Below are the distance to the site's neighbours and density of states near the Fermi level of 16 tin-doped crystals. All values come from calculations with r2SCAN in the unnamed plane-wave code.

<table>
<tr><th>crystal</th><th>crystal structure</th><th>defect</th><th>mean distance to neighbours (Å)</th><th>DOS within 0.4 eV of the Fermi level (states/eV per atom)</th></tr>
<tr><td>LaMgGa</td><td>P-62m</td><td>Sn-doped, cell of 27 atoms</td><td>3.30</td><td>0.51</td></tr>
<tr><td>TaV2</td><td>cubic Laves</td><td>Sn-doped, cell of 24 atoms</td><td>3.03</td><td>1.10</td></tr>
<tr><td>Ti3AlC</td><td>Pm-3m</td><td>Sn-doped, cell of 35 atoms</td><td>2.99</td><td>0.69</td></tr>
<tr><td>Ti2GaC</td><td>P6_3/mmc</td><td>Sn-doped, cell of 32 atoms</td><td>2.98</td><td>0.34</td></tr>
<tr><td>Ti2GaN</td><td>P6_3/mmc</td><td>Sn-doped, cell of 32 atoms</td><td>2.92</td><td>0.43</td></tr>
<tr><td>Al7Si</td><td>P4/mmm</td><td>Sn-doped, cell of 64 atoms</td><td>2.90</td><td>0.39</td></tr>
<tr><td>MnAl12</td><td>Im-3</td><td>Sn-doped, cell of 26 atoms</td><td>2.86</td><td>0.28</td></tr>
<tr><td>BaMg2Ge2</td><td>I4/mmm</td><td>Sn-doped, cell of 25 atoms</td><td>2.84</td><td>0.35</td></tr>
<tr><td>MnPt3</td><td>Cu3Au type</td><td>Sn-doped, cell of 32 atoms</td><td>2.80</td><td>0.59</td></tr>
<tr><td>MnAlGe</td><td>P4/nmm</td><td>Sn-doped, cell of 24 atoms</td><td>2.74</td><td>0.37</td></tr>
<tr><td>SrAl2GaSi</td><td>P-3m1</td><td>Sn-doped, cell of 40 atoms</td><td>2.73</td><td>0.29</td></tr>
<tr><td>NbAlRu2</td><td>Heusler</td><td>Sn-doped, cell of 32 atoms</td><td>2.72</td><td>0.33</td></tr>
<tr><td>Si2Ge9C</td><td>P3m1</td><td>Sn-doped, cell of 36 atoms</td><td>2.57</td><td>0.09</td></tr>
<tr><td>Nb2WSi3C6</td><td>P3m1</td><td>Sn-doped, cell of 48 atoms</td><td>2.35</td><td>0.29</td></tr>
<tr><td>Ta2NbC3</td><td>P-3m1</td><td>Sn-doped, cell of 24 atoms</td><td>2.27</td><td>0.32</td></tr>
<tr><td>MnO2</td><td>rutile</td><td>Sn-doped, cell of 24 atoms</td><td>2.01</td><td>0.02</td></tr>
</table>

Of all entries, Sn-doped LaMgGa shows the largest distance to the site's neighbours and Sn-doped MnO2 the smallest, with 3.30 Å and 2.01 Å respectively. In general, a larger distance to the site's neighbours goes with a higher density of states near the Fermi level in this table. Compare Sn-doped Ti2GaC and Sn-doped MnPt3. Although the distance to the site's neighbours of Sn-doped Ti2GaC is larger (2.98 Å against 2.80 Å), its density of states near the Fermi level (0.34 states/eV per atom) is lower than the 0.59 states/eV per atom of Sn-doped MnPt3.